Table of maximum zone-centre phonon frequency without LO shift, minimum optical phonon frequency, lattice parameter b and mean nearest-neighbour distance for a set of crystals of space group Pm that contain nitrogen

The following table gives calculated values for 10 crystals of space group Pm that contain nitrogen. The maximum zone-centre phonon frequency without LO shift, minimum optical phonon frequency, lattice parameter b and mean nearest-neighbour distance were computed with PET-OMat-S+D3(BJ), and all runs were performed with UPET 0.3.1.

```
crystal	max. phonon at Γ, no LO shift (cm⁻¹)	min. optical phonon at Γ (cm⁻¹)	b (Å)	mean nearest-neighbour distance (Å)
Ta3B3N8	1335.00	-135.46	2.98	1.6952
Y2Al3B3N8	1110.88	-387.67	3.06	1.7398
Ta3Al3N8	935.59	37.93	3.33	1.9067
AlGa2BN4	932.32	-112.56	3.02	1.7429
Hf2GeN4	871.01	-147.42	3.37	1.9495
GeSn2N4	812.71	-157.31	3.31	1.9477
GeSn5N8	794.46	-143.70	3.38	1.9876
AlGa3In4N8	735.86	72.33	3.35	1.9991
YAlGa2N4	717.03	111.79	3.31	1.9479
ScAlGa2N4	696.94	140.07	3.24	1.9345
```

Of the crystals in the table, AlGa3In4N8 has the largest mean nearest-neighbour distance, at 1.9991 Å, and Ta3B3N8 the smallest, at 1.6952 Å. Where the lattice parameter b is larger, the mean nearest-neighbour distance is usually larger too. One departure from the trend concerns Ta3Al3N8 and GeSn2N4. With a lattice parameter b of 3.33 Å, Ta3Al3N8 lies above GeSn2N4 at 3.31 Å, but its mean nearest-neighbour distance, 1.9067 Å, is smaller than that of GeSn2N4, 1.9477 Å. Where a phonon frequency in the table is listed as negative, the frequency is in fact imaginary. This means that the crystal is not stable in the structure considered.